Computed values of maximum zone-centre phonon frequency without LO shift, bulk modulus and formation energy for crystals that contain tin

Listed here are the maximum zone-centre phonon frequency without LO shift, bulk modulus and formation energy of 7 crystals that contain tin, each value calculated with rev-vdW-DF2 in VASP.

```
crystal	max. phonon at Γ, no LO shift (cm⁻¹)	bulk modulus (GPa)	formation energy (eV/atom)
Sn2AsBr (Pmn2_1)	205.2	22	-0.42
Al2CdSnO6 (P-3m1)	845.0	92	-2.20
PtSnSe2S2 (Cm)	300.6	37	-0.43
ZnSnS2 (R3m)	339.4	27	-0.56
Mg2CdSnO4 (Pm)	600.0	100	-1.94
WSnTe4 (P-6m2)	228.7	33	0.03
SnO (P4/nmm)	443.9	39	-1.45
```

I find that a higher maximum zone-centre phonon frequency without LO shift usually goes with a lower formation energy here. One deviation concerns WSnTe4 and Sn2AsBr: with 228.7 cm⁻¹ against 205.2 cm⁻¹, WSnTe4 has the higher maximum zone-centre phonon frequency without LO shift, yet its formation energy, 0.03 eV/atom, is higher than the −0.42 eV/atom of Sn2AsBr. Separating out the 3 crystals that contain oxygen gives a mean maximum zone-centre phonon frequency without LO shift of 629.6 cm⁻¹ for them and 268.5 cm⁻¹ for the rest.